Computed values of effective electron mass, formation energy, band gap and maximum zone-centre phonon frequency without LO shift for crystals that contain oxygen

For 8 crystals that contain oxygen, the table gives the effective electron mass, formation energy, band gap and maximum zone-centre phonon frequency without LO shift as calculated with r2SCAN+rVV10 in the unnamed code.

| crystal | electron mass (mₑ) | formation energy (eV/atom) | band gap (eV) | max. phonon at Γ, no LO shift (cm⁻¹) |
|---|---|---|---|---|
| Cu4SeO (P-43m) | 0.5 | -0.18 | 1.39 | 607 |
| ZnSeO4 (I4_1/a) | 0.3 | -1.02 | 2.91 | 841 |
| ZnSnO2 (P4/nmm) | 0.3 | -1.34 | 1.45 | 560 |
| SnSiO4 (P6_3mc) | 0.5 | -2.15 | 3.74 | 1170 |
| NbAlO4 (Pbcn) | 1.0 | -3.13 | 3.21 | 864 |
| Sr2HfGeO6 (Fm-3m) | 0.9 | -3.16 | 5.38 | 861 |
| SrHfAl2O6 (P4/mmm) | 0.6 | -3.28 | 2.60 | 871 |
| SrTiO3 (cubic perovskite) | 0.6 | -3.53 | 2.27 | 543 |

Crystals with a higher formation energy tend to have a smaller effective electron mass, though not without exception. The tendency does not hold for NbAlO4 and SrTiO3. Although NbAlO4 has a higher formation energy (-3.13 eV/atom, compared with -3.53 eV/atom), its effective electron mass is larger: 1.0 mₑ against 0.6 mₑ.